**Band gap and effective electron mass for crystals that contain oxygen**

The table gives band gap and effective electron mass for 9 crystals that contain oxygen, calculated with PBE+U in SIESTA. The structures had been relaxed beforehand with r2SCAN.

\begin{tabular}{lrrr}
\hline
crystal & structure & band gap (eV) & electron mass (mₑ) \\
\hline
SnPbO3 & cubic perovskite & 1.12 & 0.231 \\
SrTiAl2O6 & I-42m & 1.70 & 1.492 \\
Ba2SrTi3O9 & Cmmm & 2.20 & 0.657 \\
ZrSn2Pb3O9 & Cmmm & 2.50 & 0.389 \\
ZrTi2GeO8 & Pm & 3.44 & 1.961 \\
Mg2SiSnO6 & R3 & 3.63 & 0.376 \\
TiO2 & P3\_121 & 3.91 & 1.429 \\
HfSiO4 & P-3m1 & 4.14 & 1.024 \\
Mg2SiGeO6 & R3 & 4.75 & 0.400 \\
\hline
\end{tabular}

Of the crystals listed, Mg2SiGeO6 has the largest band gap (4.75 eV). The smallest belongs to SnPbO3 (1.12 eV). No clear pattern links the effective electron mass to the band gap among these crystals. Taking the 3 crystals that contain silicon, the band gap averages 4.17 eV, against 2.48 eV for the remainder.